# Band gap on the k-point mesh and net spin moment per atom across crystals that contain oxygen

Here we give the band gap on the k-point mesh and net spin moment per atom for 10 crystals that contain oxygen. These are calculated values, obtained with r2SCAN in VASP. The crystal structures used here had been relaxed beforehand with PBE+U. Gaps under 0.1 eV are given as zero. Keep in mind that the mean atomic mass is taken from the formula and is not an output of the calculations.

| crystal | structure | gap on the k-point mesh (eV) | net moment per atom (μB) | mean atomic mass (u) |
|---|---|---|---|---|
| MgFe3Hg3O8 | C2/m | 0.00 | 0.31 | 61.44 |
| Ca4V2O7 | Cmce | 0.17 | 0.00 | 28.78 |
| V7NiO12F4 | Cm | 0.17 | 0.46 | 28.47 |
| Co2Te3O9 | P6_3/m | 0.82 | 0.00 | 46.05 |
| LiVSnO4 | Imma | 0.85 | 0.00 | 34.37 |
| V6MnPb2O18 | R3 | 1.02 | 0.18 | 39.37 |
| VCr2P2O8 | P2_1/c | 1.13 | 0.00 | 26.53 |
| Ga2Co2Bi2O9 | Pbam | 1.20 | 0.00 | 54.62 |
| TiAlFeO5 | Cmc2_1 | 1.30 | 0.62 | 26.34 |
| La3ZrFe5O14 | P321 | 1.97 | 0.22 | 43.96 |

Knowing the mean atomic mass of a crystal in this set tells us little about its band gap on the k-point mesh. The band gap on the k-point mesh ranges from 0.00 eV for MgFe3Hg3O8 to 1.97 eV for La3ZrFe5O14.